## Computed volume per atom and density for a set of crystals of space group P2/c

The following table lists 9 crystals of space group P2/c together with their volume per atom and density, values that were obtained from PET-OMat-S calculations carried out in UPET 0.3.1. Whereas the other quantities were calculated, the mean atomic mass is obtained directly from the formula of each crystal.

| crystal | mean atomic mass (u) | volume per atom (Å³) | density (g/cm³) |
|---|---|---|---|
| YTaO4 | 55.64 | 12.61 | 7.33 |
| LaTaO4 | 63.98 | 14.05 | 7.56 |
| LuTaO4 | 69.99 | 12.57 | 9.25 |
| GdTaO4 | 67.03 | 12.97 | 8.58 |
| TiMoSi4 | 42.69 | 13.81 | 5.13 |
| WGeO4 | 53.41 | 14.50 | 6.12 |
| TaInO4 | 59.96 | 12.52 | 7.95 |
| Ti2TaGe3 | 82.43 | 16.90 | 8.10 |
| Si4SnC | 40.51 | 18.22 | 3.69 |

Of all the crystals listed, LuTaO4 shows the highest density (9.25 g/cm³), while the lowest density belongs to Si4SnC (3.69 g/cm³). There is a general tendency for the mean atomic mass to increase along with the density: a higher density usually goes together with a higher mean atomic mass. The comparison between LuTaO4 and Ti2TaGe3 does not fit this picture. The density of LuTaO4 is 9.25 g/cm³, higher than the 8.10 g/cm³ of Ti2TaGe3, but the mean atomic mass of LuTaO4 is lower, at 69.99 u compared with 82.43 u. Although the atoms of Ti2TaGe3 are heavier, it is the less dense of the two, because they take up more room, with a volume per atom of 16.90 Å³ against 12.57 Å³ for LuTaO4. Averaging the density separately gives 8.13 g/cm³ for the 6 crystals that contain tantalum and 4.98 g/cm³ for the rest of the table. Although the density of TaInO4 (7.95 g/cm³) is almost identical to that of Ti2TaGe3 (8.10 g/cm³), the two differ markedly in mean atomic mass, with 59.96 u against 82.43 u.